Outward shift of the neighbours and maximum gap near the Fermi level across point defects in crystals that contain strontium

Using GPAW with PBEsol, we obtained the outward shift of the neighbours and maximum gap near the Fermi level of 8 point defects in crystals that contain strontium, listed in the table below.

```
crystal     crystal structure                                                                  defect  mean outward shift of neighbours (Å)  max. gap near the Fermi level (eV)
Sr2Si                    Pnma                              Sr vacancy (3-fold site), cell of 23 atoms                                 0.194                               0.467
SrSe2                  I4/mcm                                            Sr vacancy, cell of 23 atoms                                -0.001                               0.563
SrBiS2F                     –                                      F vacancy, sheet, cell of 19 atoms                                 0.185                               0.998
BaSrPI                    R3m                                     Sr-on-Ba antisite, cell of 28 atoms                                -0.039                               1.379
SrTiO3       cubic perovskite                                     Ti-on-Sr antisite, cell of 40 atoms                                -0.055                               1.722
Sr2HfTiO6                I4/m                                            Hf vacancy, cell of 39 atoms                                 0.054                               2.693
BaSrZrGeO6              F-43m                                            Sr vacancy, cell of 39 atoms                                 0.102                               4.051
SrF2                   I4/mmm  Sr vacancy, −2.25% biaxial strain in the (001) plane, cell of 23 atoms                                 0.129                               7.099
```

The maximum gap near the Fermi level is largest for the Sr vacancy in SrF2 at 7.099 eV and smallest for the Sr vacancy in Sr2Si at 0.467 eV. The maximum gap near the Fermi level and the outward shift of the neighbours show no clear relation in this table.